## Density of states near the Fermi level and work function of films that contain palladium

Calculations with PBEsol, performed in VASP 6.6.1, provide the density of states near the Fermi level and work function of the 12 films that contain palladium gathered in the following table.

| crystal | crystal structure | film | DOS within 0.2 eV of the Fermi level (states/eV per atom) | work function (eV) |
|---|---|---|---|---|
| Ni2Pd4Si3(010) | Amm2 | 21.2 Å | 0.260 | 4.8 |
| Au4Pd(001) | C2/m | 18.0 Å | 0.349 | 5.2 |
| NiPdSiGe(001) | P2_1/m | 6.0 Å | 0.528 | 4.5 |
| InPd3(100) | – | 8 Å, In at the surface | 0.571 | 4.7 |
| PdPtTe2(11-20) | P-3m1 | 10.5 Å | 0.591 | 4.7 |
| Sc2TaPd2Sb(110) | – | 9 Å, Ta at the surface | 0.788 | 3.9 |
| AuPd(11-20) | WC type | 8.4 Å | 0.933 | 5.2 |
| CoPd(11-20) | – | 8 Å, Pd at the surface | 1.193 | 4.7 |
| Ta5V3Pd(100) | – | 10 Å, V at the surface | 1.296 | 3.7 |
| Co4Ni2Pd3(001) | – | 12 Å, Ni at the surface | 1.401 | 4.6 |
| Pd2Pt3(100) | C2/m | 12.0 Å | 1.788 | 5.3 |
| Ni3Pd(100) | Pmmn | 6.2 Å | 1.988 | 5.2 |

For these crystals, the density of states near the Fermi level and the work function appear to vary independently of one another. At one end of the range stands Pd2Pt3(100), with a work function of 5.3 eV, and at the other Ta5V3Pd(100), with 3.7 eV.